Density, density of states near the Fermi level and Fermi velocity across crystals that contain silicon

For 8 crystals that contain silicon, the density, density of states near the Fermi level and Fermi velocity were computed at the LAK level with VASP. The table gives the results.

```
crystal  structure  density (g/cm³)  DOS within 0.2 eV of the Fermi level (states/eV per atom)  mean Fermi velocity (×10⁵ m/s)
Pt2Si       I4/mmm             14.6                                                       0.24                           11.20
WSi           Cmmm             12.1                                                       0.52                            8.64
HfSi          Cmmm              9.6                                                       0.42                            5.71
TiPtSi2       Pmmm              8.7                                                       0.52                            5.00
TaNbSi2       Pmmm              8.6                                                       0.43                            7.92
SiPb3         P3m1              7.0                                                       0.34                            3.75
TiNbSi2       Cmmm              5.2                                                       0.44                            4.67
MoSiC2       P-4m2              5.1                                                       0.73                            3.57
```

At the top of the density range stands Pt2Si with 14.6 g/cm³. At the bottom stands MoSiC2 with 5.1 g/cm³. The table shows a tendency for the density to rise along with the Fermi velocity. An exception appears between TaNbSi2 (Fermi velocity 7.92 ×10⁵ m/s, density 8.6 g/cm³) and HfSi (Fermi velocity 5.71 ×10⁵ m/s, density 9.6 g/cm³). The Fermi velocity is higher for TaNbSi2, but its density is lower.